## Crystals of three elements: Poisson's ratio, elastic constant C11 and effective electron mass

Below are PBE+D3 results for 10 crystals of three elements. The calculations were run in CP2K and give the Poisson's ratio, elastic constant C11 and effective electron mass of each crystal.

| crystal | Poisson's ratio | C11 (GPa) | electron mass (mₑ) |
|---|---|---|---|
| Al2SbAs (P-4m2) | 0.260 | 112.5 | 0.127 |
| Al4SbAs3 (P-43m) | 0.253 | 99.2 | 0.151 |
| GaInS2 (R3m) | 0.236 | 88.6 | 0.157 |
| Ge2CO2 (I-4m2) | 0.178 | 311.4 | 0.280 |
| Al3As2P (P3m1) | 0.256 | 140.2 | 0.320 |
| LuBiO3 (P3m1) | 0.407 | 185.3 | 0.335 |
| Al2TeSe (R3m) | 0.262 | 80.6 | 0.368 |
| Li2CdCl4 (spinel) | 0.371 | 37.5 | 0.407 |
| Al2SeS (P-6m2) | 0.262 | 102.1 | 0.506 |
| SnPbBr6 (R3) | 0.313 | 22.2 | 1.346 |

The effective electron mass of SnPbBr6 is the largest in this set, at 1.346 mₑ. At the other end, Al2SbAs has an effective electron mass of 0.127 mₑ. There is a tendency for effective electron mass and Poisson's ratio to move in the same direction. Crystals with a larger effective electron mass mostly show a higher Poisson's ratio. Ge2CO2 and Al2SbAs run against this trend. Ge2CO2 has the larger effective electron mass (0.280 mₑ against 0.127 mₑ). Yet its Poisson's ratio is lower, at 0.178 against 0.260.